# Crystals of space group Amm2: Poisson's ratio, shear modulus and minimum optical phonon frequency

This table holds 19 crystals of space group Amm2. For each one it gives the Poisson's ratio, shear modulus and minimum optical phonon frequency, as calculated with PET-OMat-S in UPET.

| crystal | Poisson's ratio | shear modulus (GPa) | min. optical phonon at Γ (cm⁻¹) |
|---|---|---|---|
| AlB3As4 | 0.2120 | 73.2 | 87.00 |
| TaMnB2 | 0.2127 | 176.1 | 202.14 |
| TiMoSi3Ge | 0.2201 | 107.8 | 154.90 |
| TiW2CN2 | 0.2489 | 192.7 | 130.00 |
| Ta2WMoC4 | 0.2527 | 186.8 | 143.25 |
| Al4PN3 | 0.2671 | 77.4 | 165.03 |
| Co9Pd | 0.2719 | 85.3 | 128.31 |
| Ta2MoCN2 | 0.2729 | 162.9 | 166.08 |
| Al2In2BiP3 | 0.2743 | 29.6 | 37.11 |
| Co5RuW2 | 0.2752 | 136.0 | 102.38 |
| ZrTiVSi3 | 0.2827 | 66.2 | 164.43 |
| Fe2CoNi2Pd3 | 0.2880 | 77.0 | 95.36 |
| TiAl2CoNi2 | 0.2982 | 73.3 | 158.11 |
| Al3NiPtMo | 0.3091 | 73.2 | 104.74 |
| Hf3NbO8 | 0.3307 | 64.8 | 83.04 |
| Al2Co3Cu3 | 0.3367 | 55.4 | 104.32 |
| Mg6AuSb | 0.3391 | 14.8 | 41.65 |
| NiPtIr2Si4 | 0.3427 | 70.3 | 88.06 |
| Cd3NiS4 | 0.3621 | 16.3 | 39.82 |

Of all crystals here, TaMnB2 has the highest minimum optical phonon frequency. Its value is 202.14 cm⁻¹. The lowest minimum optical phonon frequency belongs to Al2In2BiP3, with 37.11 cm⁻¹. The shear modulus and the minimum optical phonon frequency tend to rise together. A higher shear modulus usually comes with a higher minimum optical phonon frequency. Among the departures from this tendency is Co5RuW2. Its shear modulus of 136.0 GPa exceeds the 66.2 GPa of ZrTiVSi3, whereas its minimum optical phonon frequency (102.38 cm⁻¹) is lower than the 164.43 cm⁻¹ found for ZrTiVSi3. The mean minimum optical phonon frequency is 170.49 cm⁻¹ for the 3 crystals that contain tantalum, and 105.27 cm⁻¹ for the rest.